## Sheets that contain tellurium: effective hole mass and effective electron mass

The effective hole mass and effective electron mass given here for 6 sheets that contain tellurium are computed values. They come from HSE06+D3 calculations carried out with VASP.

| crystal | form | hole mass (mₑ) | electron mass (mₑ) |
|---|---|---|---|
| Bi2Te3 | 3 layers | 4.2 | 0.091 |
| SiBiTe3 | 2 layers | 0.6 | 0.126 |
| As2Te2S | single layer | 0.4 | 0.096 |
| InSiTe3 | 3 layers | 0.3 | 0.277 |
| YSiTe3 | single layer | 0.2 | 0.347 |
| In2TeSe | single layer | 0.2 | 0.182 |

The effective electron mass of YSiTe3 is the largest in this set, at 0.347 mₑ. At the other end, Bi2Te3 has an effective electron mass of 0.091 mₑ. Crystals with a larger effective hole mass tend to have a smaller effective electron mass. The trend is not strict. The trend does not hold for SiBiTe3 and As2Te2S. SiBiTe3 has a larger effective hole mass than As2Te2S (0.6 mₑ and 0.4 mₑ). Its effective electron mass of 0.126 mₑ is still larger than the 0.096 mₑ of As2Te2S. The 3 crystals that contain silicon have a mean effective electron mass of 0.250 mₑ. For the others, the mean is 0.123 mₑ.